We calculated the densities of states near the Fermi level of 12 crystals of two elements. The method was PBEsol, and the program was GPAW 26.7.0. The geometries used here come from an earlier relaxation with PBE. The mean atomic mass in the table comes from the formula alone. No calculation was needed for it.

```
crystal           DOS within 0.2 eV of the Fermi level (states/eV per atom)  mean atomic mass (u)
V2Se5 (I4/mmm)                                                        0.771                    71
NiAs (rock salt)                                                      0.647                    67
NiGe (Pnma)                                                           0.300                    66
AgW (Cmmm)                                                            0.696                   146
IrRu (P4/mmm)                                                         0.935                   147
Cr3Si (Pm-3n)                                                         0.715                    46
Co2Cu (I4/mcm)                                                        1.148                    60
AlPb2 (I4/mmm)                                                        0.597                   147
AlW3 (P2/m)                                                           0.649                   145
Hf2Ga (I4/mcm)                                                        0.957                   142
MnSb (NiAs type)                                                      0.623                    88
NbW (Imma)                                                            0.616                   138
```

The density of states near the Fermi level of Co2Cu is the highest in this set, at 1.148 states/eV per atom. At the other end, NiGe has a density of states near the Fermi level of 0.300 states/eV per atom. The data give no sign of a systematic connection between density of states near the Fermi level and mean atomic mass. NiAs and AlW3 are almost equal in density of states near the Fermi level. They are far apart in mean atomic mass: 67 u against 145 u. Their values of density of states near the Fermi level are 0.647 states/eV per atom and 0.649 states/eV per atom.